## Computed distance to the site's neighbours and change in volume per atom for a set of point defects in crystals that contain titanium

The table below lists the distance to the site's neighbours and change in volume per atom of 9 point defects in crystals that contain titanium, calculated with PET-MAD-S 1.6 in UPET.

\begin{tabular}{lrrrr}
\hline
crystal & crystal structure & defect & mean distance to neighbours (Å) & change in volume (\%) \\
\hline
TiAg & P4/nmm & Zr-doped, cell of 32 atoms & 2.938 & 1.215 \\
Zr4Ti4N5 & P-4m2 & 20\% C & 2.219 & 1.455 \\
TiTaAl4 & Imma & Ge-doped, cell of 24 atoms & 2.800 & -0.168 \\
TiMoN2 & P6\_3/mmc & V-doped, cell of 32 atoms & 2.126 & -0.753 \\
HfTi3N2 & Pmn2\_1 & 12.5\% C & 2.157 & 0.675 \\
TiWN & Cm & 11.1\% Zr & 2.166 & 1.587 \\
HfTi4N5 & R-3m & 5\% O & 2.264 & 0.125 \\
Ti3PtSi4 & Pm & 25\% Al & 2.692 & 1.317 \\
ZrTiN2 & R-3m & 12.5\% Hf & 2.207 & 1.371 \\
\hline
\end{tabular}

- The largest distance to the site's neighbours in the table is that of Zr-doped TiAg, at 2.938 Å, whereas V-doped TiMoN2, at 2.126 Å, has the smallest.
- In the present data, the change in volume per atom gives no reliable indication of the distance to the site's neighbours.
- Separating the 6 crystals that contain nitrogen from the others gives mean values of the distance to the site's neighbours of 2.190 Å and 2.810 Å, respectively.